The table lists electron affinity, band gap and ionisation energy for 9 films that contain magnesium. All values were calculated at the PBE0@PBE level with GPAW 26.7.0. The geometries come from an earlier relaxation with PBEsol.

```
crystal            crystal structure    film  electron affinity (eV)  band gap (eV)  ionisation energy (eV)
Mg3Zn2O5(001)                   Immm   7.5 Å                   2.524            3.4                   5.903
MgCdTe2(110)                   I-42d   4.6 Å                   2.673            3.8                   6.498
MgGeN2(010)                   Pna2_1   6.6 Å                   2.711            4.0                   6.713
MgO(110)                   rock salt   8.9 Å                   1.992            4.4                   6.385
MgZnSeS(11-20)                  P3m1   6.0 Å                   2.695            4.5                   7.173
MgSiN2(110)                    I-42d   8.1 Å                   2.053            4.6                   6.617
Mg2Zn2SeS3(11-20)               P3m1   3.9 Å                   2.707            4.7                   7.431
Mg2ZnO3(001)                  I4/mmm  12.7 Å                   1.632            4.8                   6.413
MgTa2O6(001)                P4_2/mnm   9.2 Å                   3.929            5.3                   9.245
```

MgTa2O6(001) has the largest electron affinity here (3.929 eV). Mg2ZnO3(001) has the smallest (1.632 eV). Where the ionisation energy is higher, the electron affinity is usually larger too. Mg2ZnO3(001) and Mg3Zn2O5(001) go against this tendency. Mg2ZnO3(001) has the higher ionisation energy (6.413 eV against 5.903 eV), but its electron affinity is smaller (1.632 eV against 2.524 eV). Compare MgCdTe2(110) and Mg2ZnO3(001). The ionisation energy is almost equal (6.498 eV and 6.413 eV). The electron affinity is clearly different (2.673 eV and 1.632 eV).